# Results for elemental crystals: volume per atom and density

Calculations with PBEsol in VASP give the volume per atom and density of 9 elemental crystals, collected in the table.

```
crystal,structure,volume per atom (Å³),density (g/cm³)
In,diamond,35.4,5.38
Pb,Pm-3m,32.2,10.68
Y,I4/mmm,30.9,4.78
In,hcp,25.8,7.39
P,P4/nmm,17.4,2.96
Ti,hcp,16.7,4.76
Ag,P-1,16.7,10.73
Zn,hcp,14.3,7.61
V,Cmce,13.0,6.50
```

With 35.4 Å³, In (diamond) shows the largest volume per atom. V shows the smallest, with 13.0 Å³. The volume per atom and the density show no clear relation in this table. In g/cm³, density is 1.6605 times the ratio of mean atomic mass, in u, to volume per atom, in Å³.